Effective electron mass and effective hole mass for crystals of space group P4/mmm

We calculated the effective electron mass and effective hole mass of 12 crystals of space group P4/mmm with r2SCAN, using VASP 6.6.1. The values are collected below. Before these calculations, all structures had been relaxed with PBEsol.

```
crystal     electron mass (mₑ)  hole mass (mₑ)
KLuSn2O6                 0.246             1.5
KScSn2O6                 0.286             1.4
NaLiCl2                  0.438             1.2
LiInTl2Cl6               0.600             1.2
Li5AgSO2                 0.814             1.2
LaYAl2O6                 0.512             0.8
YScAl2O6                 0.740             0.7
LaLu2YO6                 0.701             0.7
Ba2HfPbO6                0.214             0.6
Ba2ZrPbO6                0.224             0.6
CaHf2PbO6                0.629             0.5
SrPbO2                   0.130             0.1
```

At the two ends of the effective electron mass range are Li5AgSO2, with 0.814 mₑ, and SrPbO2, with 0.130 mₑ. The effective electron mass and the effective hole mass show no clear relation in this table. Crystals that contain yttrium (3 of them) average 0.651 mₑ in effective electron mass, compared with 0.398 mₑ for the remaining entries. Some of these crystals exist only on paper, and calculations of this kind cannot tell whether they can be made.